Calculated values (PET-OMAD-S, UPET) of the lattice parameter c, estimated Vickers hardness and Poisson's ratio are listed for 6 crystals of space group C222_1.

| crystal | c (Å) | estimated Vickers hardness (GPa) | Poisson's ratio |
|---|---|---|---|
| AlGa2In2Sb5 | 6.27 | 3.5 | 0.2763 |
| Si4GeSn | 5.65 | 6.1 | 0.2667 |
| AlGa2AsPN | 5.17 | 8.8 | 0.2509 |
| Si4GeC | 5.08 | 10.9 | 0.2340 |
| Si3GeC2 | 4.73 | 17.0 | 0.1969 |
| AlGa2In2N5 | 4.66 | 11.3 | 0.2994 |

The estimated Vickers hardness is highest for Si3GeC2 (17.0 GPa) and lowest for AlGa2In2Sb5 (3.5 GPa). Crystals with a larger lattice parameter c mostly have a lower estimated Vickers hardness. This does not hold for Si3GeC2 and AlGa2In2N5. The lattice parameter c of Si3GeC2, 4.73 Å, exceeds the 4.66 Å of AlGa2In2N5, but the estimated Vickers hardness of Si3GeC2 is higher: 17.0 GPa against 11.3 GPa.